Calculated band gaps for crystals of space group P3m1

Calculations with revPBE, run in FLEUR, gave the band gaps of 10 crystals of space group P3m1, which are listed in the table. Before these calculations, the structures were relaxed with PBE. The column for mean atomic mass was filled in from the formulas, not from the calculations.

| crystal | band gap (eV) | mean atomic mass (u) |
|---|---|---|
| Zn3HgSe2S2 | 0.2 | 77 |
| La2YAlO6 | 2.7 | 49 |
| Zn2TeSe | 0.5 | 84 |
| Sr3GeSe | 0.4 | 83 |
| SiSn | 0.0 | 73 |
| CrMo7N8 | 0.0 | 52 |
| Cd2TeSe | 0.3 | 108 |
| Hg2TeSe | 0.0 | 152 |
| In2PN | 0.0 | 69 |
| Sr3SnSe | 0.4 | 92 |

In this table, the band gap and the mean atomic mass showed no clear relation.